### Table of distance to the site's neighbours and change in volume per atom for point defects in crystals that contain aluminium

The following table holds the distance to the site's neighbours and change in volume per atom of 10 point defects in crystals that contain aluminium. Each value was obtained from a GFN1-xTB calculation in tblite 0.8.0.

```
crystal      crystal structure                                                                defect  mean distance to neighbours (Å)  change in volume (%)
AlB4N5                     R3m                                                              6.25% Si                             1.72                   4.4
Al2GaAs3                  P3m1                                            Te-doped, cell of 24 atoms                             2.71                   3.7
AlAs               zinc blende                                            Cl-doped, cell of 54 atoms                             2.50                   2.8
Ga3AlAs4                  Amm2                                                                25% Ge                             2.61                   1.2
GaAlP2                      Cm                                                                25% Zn                             2.52                   1.0
Al2Ga2SbAs3               Pmm2                                            Te-doped, cell of 32 atoms                             2.68                   1.0
GaAl3As4                    Pm                                                              8.33% Ge                             2.63                   0.4
GaAlAs2                   P3m1  Ge-doped, −0.8% biaxial strain in the (0001) plane, cell of 36 atoms                             2.59                   0.4
AlGa2InP4                P-42m                                            Si-doped, cell of 32 atoms                             2.28                   0.4
Al2AsP                      Pm                                                               8.33% C                             2.07                  −1.9
```

In these data, the distance to the site's neighbours and the change in volume per atom appear unrelated. Te-doped Al2GaAs3 and Te-doped Al2Ga2SbAs3 have nearly the same distance to the site's neighbours, 2.71 Å and 2.68 Å. Their changes in volume per atom differ clearly, at 3.7 % and 1.0 %.